### A table of Debye temperature, minimum optical phonon frequency and bulk modulus for crystals of space group Cmc2_1

We calculated the Debye temperature, minimum optical phonon frequency and bulk modulus for 12 crystals of space group Cmc2_1 and collected the results in the table below. The method was MACE-MPA-0, and the program was MACE.

<table>
<tr><th>crystal</th><th>elastic Debye temperature (K)</th><th>min. optical phonon at Γ (cm⁻¹)</th><th>bulk modulus (GPa)</th></tr>
<tr><td>RbKTe3</td><td>114.91</td><td>33</td><td>13</td></tr>
<tr><td>Ba2CaAs2</td><td>183.20</td><td>50</td><td>29</td></tr>
<tr><td>Ba2MgAs2</td><td>208.04</td><td>53</td><td>33</td></tr>
<tr><td>Ca2YInSe5</td><td>215.16</td><td>34</td><td>36</td></tr>
<tr><td>Li2PbO3</td><td>318.98</td><td>76</td><td>60</td></tr>
<tr><td>Ge2N2O</td><td>460.53</td><td>125</td><td>81</td></tr>
<tr><td>Al3PN2</td><td>656.42</td><td>156</td><td>142</td></tr>
<tr><td>Ge3N2O3</td><td>525.71</td><td>74</td><td>145</td></tr>
<tr><td>Sc2NbO5</td><td>499.27</td><td>96</td><td>147</td></tr>
<tr><td>Sc2HfO5</td><td>497.54</td><td>88</td><td>155</td></tr>
<tr><td>Sc2SiO5</td><td>664.90</td><td>112</td><td>166</td></tr>
<tr><td>ZrTa3Si4</td><td>411.90</td><td>56</td><td>179</td></tr>
</table>

Of all the crystals, Al3PN2 had the highest minimum optical phonon frequency (156 cm⁻¹), while RbKTe3 had the lowest (33 cm⁻¹). Next we compared the minimum optical phonon frequency with the Debye temperature. Crystals with a higher minimum optical phonon frequency mostly had a higher Debye temperature as well, though not in every case. Not all crystals followed this. Compared with Ge3N2O3, Ge2N2O had a higher minimum optical phonon frequency, 125 cm⁻¹ against 74 cm⁻¹, and still a lower Debye temperature, 460.53 K against 525.71 K. The 3 crystals that contain nitrogen had a mean minimum optical phonon frequency of 118 cm⁻¹. For the other crystals the mean was 66 cm⁻¹.